MACE-MPA-0 calculations in MACE give the density, formation energy and mean nearest-neighbour distance shown below for 12 crystals of space group C2/m. The column of mean atomic mass needs no calculation, since the formula fixes it.

\begin{tabular}{lrrrr}
\hline
crystal & density (g/cm³) & formation energy (eV/atom) & mean nearest-neighbour distance (Å) & mean atomic mass (u) \\
\hline
Hf2CN & 13.103 & -1.35 & 2.2783 & 95.75 \\
Zr2Al2O7 & 4.018 & -3.17 & 1.8230 & 31.67 \\
TiSi3O8 & 4.174 & -2.84 & 1.7985 & 21.68 \\
Y2Ti2O7 & 3.816 & -3.50 & 1.9228 & 35.05 \\
Hf5N5O2 & 11.842 & -2.20 & 2.1669 & 82.87 \\
HgSiO3 & 7.517 & -1.68 & 1.8469 & 55.33 \\
Al5Ga & 3.398 & 0.01 & 2.8512 & 34.11 \\
ZrTi2N3 & 5.990 & -1.71 & 2.1083 & 38.16 \\
MgZn2Cd2Te5 & 6.328 & -0.35 & 2.8908 & 101.79 \\
YAlInN3 & 6.109 & -0.74 & 2.1380 & 45.45 \\
Rh5Ir & 13.796 & -0.01 & 2.7045 & 117.80 \\
In3AuSn4 & 7.387 & 0.02 & 2.9671 & 127.03 \\
\hline
\end{tabular}

Broadly, a crystal with a higher formation energy also has a larger mean nearest-neighbour distance. One case against the tendency is TiSi3O8 versus Y2Ti2O7: formation energy −2.84 eV/atom against −3.50 eV/atom, but mean nearest-neighbour distance 1.7985 Å against 1.9228 Å, so the mean nearest-neighbour distance of TiSi3O8 is smaller. Compared with Hf5N5O2, HgSiO3 too has a higher formation energy (−1.68 eV/atom to −2.20 eV/atom) and yet a smaller mean nearest-neighbour distance (1.8469 Å to 2.1669 Å). Values of mean nearest-neighbour distance run from 1.7985 Å (TiSi3O8) up to 2.9671 Å (In3AuSn4).